The band gap, effective electron mass and effective hole mass of crystals that contain strontium

The table below lists the band gap, effective electron mass and effective hole mass of 11 crystals that contain strontium, calculated with r2SCAN in the unnamed code. The mean atomic mass in the table is not a calculated result but follows directly from the chemical formula.

| crystal | band gap (eV) | electron mass (mₑ) | hole mass (mₑ) | mean atomic mass (u) |
|---|---|---|---|---|
| SrTaNO2 (I4/mcm) | 1.21 | 0.5 | 0.4 | 62.9 |
| Sr2MgSb2 (Cmc2_1) | 1.27 | 0.3 | 0.3 | 88.6 |
| SrZn2AsP (P4mm) | 0.54 | 0.2 | 0.4 | 64.9 |
| SrCu2S2 (I4/mmm) | 1.36 | 0.3 | 1.5 | 55.8 |
| Sr2MgS3 (P-3m1) | 2.93 | 0.4 | 0.6 | 49.3 |
| Sr3SeS2 (P-3m1) | 2.74 | 0.4 | 0.6 | 67.7 |
| BaSrO4 (I422) | 2.97 | 0.6 | 1.3 | 48.2 |
| Sr2CaMgF8 (I4/mmm) | 7.02 | 0.6 | 2.3 | 32.6 |
| BaSr4Ta2Nb2O15 (P3m1) | 3.68 | 0.8 | 1.5 | 53.1 |
| SrSc2SnO6 (R32) | 1.94 | 0.5 | 1.6 | 39.2 |
| SrMg2AsP (P4mm) | 2.03 | 0.4 | 0.6 | 48.4 |

Crystals with a larger band gap tend to have a larger effective electron mass as well. One counterexample is Sr2MgS3, whose band gap of 2.93 eV is larger than that of SrTaNO2 (1.21 eV). Its effective electron mass of 0.4 mₑ is nevertheless smaller than the 0.5 mₑ found for SrTaNO2. The largest band gap in the table belongs to Sr2CaMgF8 (7.02 eV), the smallest to SrZn2AsP (0.54 eV).